The values below are calculated, not measured. They give the minimum direct gaps of 12 crystals of space group R-3m, from HSE06 runs in VASP. The structures used here come from an earlier relaxation with r2SCAN. The calculations do not give the mean atomic mass. We obtain it from the formula.

| crystal | minimum direct gap (eV) | mean atomic mass (u) |
|---|---|---|
| LaAgO2 | 4.307 | 69.69 |
| Mg2SeS | 3.703 | 39.91 |
| LaCuSe2 | 3.420 | 90.10 |
| MgZn3O4 | 3.409 | 35.56 |
| NaCuBr2 | 3.122 | 61.59 |
| CsScSe2 | 2.943 | 83.95 |
| Rb4TeS | 2.669 | 83.59 |
| CaZrN2 | 2.157 | 39.83 |
| SrPbTe2 | 2.140 | 137.50 |
| LuAl2CNO | 2.137 | 45.16 |
| Mg3Hg2O5 | 1.813 | 55.41 |
| Sn2Se3S | 1.127 | 84.40 |

- Of all crystals here, LaAgO2 has the largest minimum direct gap. Its value is 4.307 eV. The smallest minimum direct gap belongs to Sn2Se3S, with 1.127 eV.
- Knowing the mean atomic mass of a crystal here does not tell us much about its minimum direct gap.
- Compare Rb4TeS with Sn2Se3S. Their mean atomic mass is close, 83.59 u and 84.40 u. But the minimum direct gap is 2.669 eV for Rb4TeS and 1.127 eV for Sn2Se3S.